This table covers 8 point defects in crystals that contain indium. Their density of states near the Fermi level and change in volume per atom were calculated in VASP at the PBE level.

\begin{tabular}{lrrrr}
\hline
crystal & crystal structure & defect & DOS within 0.4 eV of the Fermi level (states/eV per atom) & change in volume (\%) \\
\hline
Zr2InCo2 & P4/mbm & 8.33\% Na & 1.01 & 0.5 \\
In2Bi3Sb & P-6m2 & Si-doped, cell of 24 atoms & 0.57 & -2.0 \\
In6Ni5Ag & Pmmm & 8.33\% Cd & 0.55 & 0.1 \\
InTe & rock salt & Se-doped, cell of 32 atoms & 0.46 & -0.9 \\
InBi & P4/nmm & 12.5\% Sn, +0.5\% biaxial strain in the (001) plane & 0.43 & -1.4 \\
AlInSbN & R3m & Sn-doped, cell of 28 atoms & 0.25 & -0.6 \\
In2AsN & P3m1 & 25\% Si & 0.18 & 6.9 \\
InBP2 & R3m & 25\% Zn & 0.14 & -5.5 \\
\hline
\end{tabular}

Of all entries, In2AsN with 25% Si has the largest change in volume per atom, at 6.9 %, and InBP2 with 25% Zn the smallest, at −5.5 %. No clear link between density of states near the Fermi level and change in volume per atom appears in these data.